Using PBE as implemented in CP2K, we computed the band gaps of 9 crystals that contain oxygen. The table below summarizes these values. Before these calculations, the structures had been relaxed with PBEsol. The mean atomic mass is included for reference and is obtained from the formula alone, not from the calculations.

```
crystal,structure,band gap (eV),mean atomic mass (u)
Hf2SiGeO8,I-4,4.57,48.8
LaScO3,Pnma,4.18,46.4
YNbO4,P2/c,3.41,41.0
WGePbO6,P2,3.39,62.2
Li2HfMoO6,R3,2.50,38.4
SnSiO4,P321,2.31,35.1
SrCaTi2O6,Amm2,2.10,31.9
SiCO4,P-3m1,1.89,17.3
SrTi2SnO6,P4/mmm,1.52,39.8
```

Among these crystals, Hf2SiGeO8 has the largest band gap at 4.57 eV, while SrTi2SnO6 has the smallest at 1.52 eV. The mean atomic mass and the band gap largely move together, so a higher mean atomic mass mostly comes with a larger band gap. An exception is WGePbO6: its mean atomic mass is higher than that of LaScO3 (62.2 u against 46.4 u), yet its band gap is smaller (3.39 eV against 4.18 eV).